# Aluminium-doped crystals that contain silicon: distance to the site's neighbours, change in volume per atom and density of states near the Fermi level from calculation

All values of distance to the site's neighbours, change in volume per atom and density of states near the Fermi level in this table come from r2SCAN calculations performed with VASP on 7 aluminium-doped crystals that contain silicon.

```
crystal     crystal structure                      defect  mean distance to neighbours (Å)  change in volume (%)  DOS within 0.4 eV of the Fermi level (states/eV per atom)
SiSn2                    Imma  Al-doped, cell of 30 atoms                           2.6383                -1.416                                                       0.13
NiSi2                fluorite  Al-doped, cell of 24 atoms                           2.3712                -0.140                                                       0.22
Pd2Si                   P-62m  Al-doped, cell of 27 atoms                           2.5198                 0.567                                                       0.24
Nb3Si                   Pm-3n  Al-doped, cell of 32 atoms                           2.8947                 0.641                                                       1.04
TaSi2                  P6_222  Al-doped, cell of 27 atoms                           2.8546                 0.684                                                       0.28
Ti2Pt2SiGe             Pmn2_1  Al-doped, cell of 24 atoms                           2.6268                 0.687                                                       0.48
HfVSi                  P4/nmm  Al-doped, cell of 24 atoms                           2.6812                 0.914                                                       0.49
```

In most cases, a higher density of states near the Fermi level goes together with a larger change in volume per atom. This does not hold for Al-doped Nb3Si compared with Al-doped Ti2Pt2SiGe. With a higher density of states near the Fermi level, 1.04 states/eV per atom versus 0.48 states/eV per atom, Al-doped Nb3Si nonetheless has a smaller change in volume per atom, 0.641 % versus 0.687 %. With 0.914 %, Al-doped HfVSi shows the largest change in volume per atom in the table, while the smallest change in volume per atom, -1.416 %, belongs to Al-doped SiSn2.